Gap between filled and empty levels, distance to the site's neighbours and change in volume per atom of point defects in crystals that contain carbon

For 8 point defects in crystals that contain carbon, the gap between filled and empty levels, distance to the site's neighbours and change in volume per atom were calculated with r2SCAN, using the unnamed code, and the results are collected in the following table.

| crystal | crystal structure | defect | gap between filled and empty levels (eV) | mean distance to neighbours (Å) | change in volume (%) |
|---|---|---|---|---|---|
| ThCN | C2/m | Zr-doped, cell of 24 atoms | 1.617 | 2.216 | -3.2 |
| ZrSiC2 | P6_3mc | Ta-doped, cell of 32 atoms | 0.000 | 2.047 | -1.1 |
| ZnCN2 | I-42d | Ga-doped, cell of 48 atoms | 0.917 | 2.081 | -0.5 |
| Si3SnC4 | P3m1 | B-doped, −1.5% biaxial strain in the (0001) plane, cell of 32 atoms | 0.000 | 1.944 | 0.9 |
| LiC2O2 | C2/m | Si-doped, cell of 50 atoms | 1.925 | 1.554 | 1.6 |
| TiSiC2 | R3m | P-doped, cell of 48 atoms | 0.000 | 2.328 | 2.1 |
| Al4CO4 | Cmc2_1 | 12.5% S | 2.278 | 2.192 | 5.4 |
| SiC | R3m | 14.3% In | 0.000 | 2.174 | 7.0 |

Of the crystals in the table, 4 contain silicon. Their mean gap between filled and empty levels is 0.000 eV, and that of the others 1.684 eV. For this set, the gap between filled and empty levels and the distance to the site's neighbours appear to be unrelated.